The table below lists the elastic constant C33 and minimum optical phonon frequency of 11 crystals of four elements, calculated with MACE-MPA-0 in MACE. The column for the mean atomic mass is derived from the formula of each crystal rather than from the calculations.

| crystal | structure | mean atomic mass (u) | C33 (GPa) | min. optical phonon at Γ (cm⁻¹) |
|---|---|---|---|---|
| ScAl2InO6 | P-3m1 | 31 | 300 | 109.90 |
| YScTi2O6 | P3m1 | 33 | 225 | 98.05 |
| Ca2LaRuO6 | R-3 | 42 | 164 | 120.09 |
| Al2NiCuRu | I4mm | 55 | 218 | 135.30 |
| Zr4Al2CO | P-3m1 | 56 | 181 | 66.77 |
| Hf2TaAlO8 | I-4 | 58 | 315 | 59.98 |
| Mg3Cd5SeS7 | P3m1 | 59 | 82 | 20.14 |
| InAgSO | P3m1 | 68 | 101 | 15.74 |
| HfCuPbO4 | I4mm | 73 | 37 | 47.46 |
| Mn2GaTlNi4 | R-3m | 77 | 160 | 83.53 |
| HgSnTeS | R3m | 120 | 66 | 43.63 |

Among these crystals, the minimum optical phonon frequency is highest for Al2NiCuRu (135.30 cm⁻¹) and lowest for InAgSO (15.74 cm⁻¹). As a general tendency, rather than a rule, the crystals with a higher minimum optical phonon frequency are those with a lower mean atomic mass. The tendency does not hold for Mn2GaTlNi4 and Mg3Cd5SeS7. The minimum optical phonon frequency is 83.53 cm⁻¹ for Mn2GaTlNi4 and 20.14 cm⁻¹ for Mg3Cd5SeS7, but the mean atomic mass of Mn2GaTlNi4, 77 u, is higher than the 59 u of Mg3Cd5SeS7. Among the 3 crystals that contain sulfur, the minimum optical phonon frequency averages 26.50 cm⁻¹, whereas the remaining crystals average 90.14 cm⁻¹.